What you see in the table are the elastic constant C44 and lattice parameter c of 8 crystals of space group P312 that contain aluminium, calculated with PET-OMat-S using UPET.

| crystal | C44 (GPa) | c (Å) |
|---|---|---|
| Al10NiW | 41.55 | 8.90 |
| TaCrAl10 | 85.87 | 8.94 |
| TaAl10W | 104.03 | 9.00 |
| NbAl10Mo | 106.93 | 9.00 |
| NbAl10W | 106.25 | 9.01 |
| TiTaAl10 | 78.86 | 9.08 |
| TiNbAl10 | 79.25 | 9.09 |
| TaNbAl10 | 92.38 | 9.10 |

If you scan the elastic constant C44 column, the top value belongs to NbAl10Mo with 106.93 GPa and the bottom value to Al10NiW with 41.55 GPa. Sorting by lattice parameter c tells you little about the elastic constant C44. The two don't follow each other in any obvious way in this set. A quick split helps here: the 4 crystals that contain niobium come to 96.20 GPa in mean elastic constant C44, the others to 77.58 GPa.